### Crystals that contain selenium: band gap, minimum optical phonon frequency and maximum zone-centre phonon frequency without LO shift

We consider 10 crystals that contain selenium. Their band gap, minimum optical phonon frequency and maximum zone-centre phonon frequency without LO shift were calculated with VASP at the PBEsol level and are listed below.

```
crystal             band gap (eV)  min. optical phonon at Γ (cm⁻¹)  max. phonon at Γ, no LO shift (cm⁻¹)
MgSe (NiAs type)            2.365                            125.8                                369.58
LuBSe3 (R-3c)               1.553                             11.2                                726.98
Zn5CdSe6 (P3m1)             0.845                             26.9                                241.55
ScBSe3 (R-3c)               0.825                             38.6                                721.36
Zn4TeSe3 (R3m)              0.456                             36.0                                236.39
SnPb2Se3 (Immm)             0.000                             19.0                                133.85
HgPb3Te3Se (Amm2)           0.000                             24.9                                141.69
Zn3CdTe2Se2 (P3m1)          0.000                             27.3                                221.19
Sn3SeS2 (I4/mmm)            0.000                             15.4                                170.16
Cd2Hg3Te4Se (Imm2)          0.000                             17.5                                164.83
```

Of the crystals in the table, 4 contain tellurium. Their mean band gap is 0.114 eV, and that of the others 0.931 eV. As the maximum zone-centre phonon frequency without LO shift increases, the band gap mostly increases too. Not every pair follows this pattern. For LuBSe3 the maximum zone-centre phonon frequency without LO shift is 726.98 cm⁻¹ and for MgSe it is 369.58 cm⁻¹, so LuBSe3 has the higher maximum zone-centre phonon frequency without LO shift, yet the band gap of LuBSe3, 1.553 eV, is smaller than the 2.365 eV of MgSe.